Results for crystals that contain aluminium: maximum atomic spin moment and band gap

This entry records maximum atomic spin moment and band gap of 7 crystals that contain aluminium. The values were calculated with HSEsol, using VASP. Relaxation of the structures had been done with PBEsol, ahead of the calculations listed here.

\begin{tabular}{lrrr}
\hline
crystal & structure & max. spin moment of an atom (μB) & band gap (eV) \\
\hline
TiAlSb2O6 & Pmm2 & 0.8 & 0.000 \\
AlMo4S8 & F-43m & 0.2 & 0.000 \\
TiAl2BiO6 & R3 & 0.9 & 0.000 \\
AlFeBi2O6 & R-3 & 4.2 & 2.877 \\
AlFeBi2O6 & R3 & 4.2 & 3.162 \\
Sc2AlFeO6 & R-3 & 4.2 & 3.790 \\
MnAl2O4 & spinel & 4.5 & 4.506 \\
\hline
\end{tabular}

A tendency showed between band gap and maximum atomic spin moment: the two mostly rose together.